The band gap and formation energy of 14 crystals that contain lead have been calculated with r2SCAN, using GPAW. The results are collected in the following table. It should be kept in mind that the mean atomic mass is given by the formula alone.

| crystal | mean atomic mass (u) | band gap (eV) | formation energy (eV/atom) |
|---|---|---|---|
| HgPb2TeSe2 (Immm) | 150.1 | 0.000 | −0.4162 |
| CdPb3Te2SeS (P1) | 137.5 | 0.809 | −0.5547 |
| Sn3Pb5Se8 (P2/m) | 126.5 | 0.000 | −0.5663 |
| Pb4SeS3 (Pmmm) | 125.5 | 0.578 | −0.6766 |
| HgPbS2 (I4/mcm) | 118.0 | 0.427 | −0.3201 |
| SiSnPb2As4 (I-4) | 107.6 | 0.290 | 0.0112 |
| ZnBePb2As4 (P1) | 98.6 | 0.000 | −0.1096 |
| Mg5PbTe2Se4 (Cm) | 75.0 | 2.168 | −1.1341 |
| ScTaPb2O6 (Pmm2) | 73.6 | 2.919 | −2.5681 |
| Zn2PbN2 (P2/m) | 73.2 | 0.000 | 0.4904 |
| BaScNbPbO6 (R3) | 57.8 | 3.247 | −2.9672 |
| HfAl2PbO6 (P4/mmm) | 53.6 | 2.531 | −2.7017 |
| SrZrTiPbO6 (Pmm2) | 53.0 | 2.723 | −3.0536 |
| Si5Ge2PbC4 (R3) | 45.1 | 0.344 | 0.3381 |

Crystals with a larger band gap tend to have a lower formation energy. One exception is given by Si5Ge2PbC4, whose band gap (0.344 eV) is larger than that of HgPb2TeSe2 (0.000 eV) while its formation energy (0.3381 eV/atom) is higher than that of HgPb2TeSe2 (−0.4162 eV/atom). A deviation of the same kind is observed for HgPbS2 relative to Sn3Pb5Se8. The band gap of HgPbS2 is larger, at 0.427 eV against 0.000 eV, but a higher formation energy is obtained for it (−0.3201 eV/atom against −0.5663 eV/atom). Among the crystals, 4 contain oxygen. Their mean band gap is 2.855 eV, against 0.462 eV for the remainder. Whether every one of these crystals can be made cannot be determined from such calculations. Some are known only on paper.